### Calculated values of surface energy and mean nearest-neighbour distance across films that contain sulfur

What follows is a table of surface energy and mean nearest-neighbour distance for 12 films that contain sulfur, computed with UPET 0.3.1 at the PET-OMat-S level.

| crystal | crystal structure | film | surface energy (J/m²) | mean nearest-neighbour distance (Å) |
|---|---|---|---|---|
| CdPb3S4(11-20) | R-3m | 8.3 Å | 0.185 | 2.68 |
| Mn2TeS(11-20) | R3m | 8.3 Å | 0.278 | 2.46 |
| BeCd2Se2S(010) | Imm2 | 18.4 Å | 0.314 | 2.35 |
| Mg2ZnSe2S(100) | Cmc2_1 | 18.5 Å | 0.428 | 2.45 |
| Pb4TeSeS2(100) | C2/m | 7.0 Å | 0.535 | 2.78 |
| Zn2Cd3S5(010) | Cm | 7.9 Å | 0.342 | 2.39 |
| ZnS(11-20) | R3m | 3.8 Å | 0.303 | 2.27 |
| YS2(010) | C2/m | 6.4 Å | 0.695 | 2.48 |
| Zn2SeS(11-20) | P3m1 | 5.8 Å | 0.317 | 2.33 |
| MgZn3CdS5(11-20) | R3m | 3.9 Å | 0.307 | 2.30 |
| TiS(11-20) | WC type | 11.3 Å | 1.430 | 2.44 |
| CdHgS2(11-20) | R3m | 8.3 Å | 0.246 | 2.51 |

The mean nearest-neighbour distance ranges from 2.27 Å for ZnS(11-20) up to 2.78 Å for Pb4TeSeS2(100). There is no evident connection between the surface energy and the mean nearest-neighbour distance of the crystals listed here.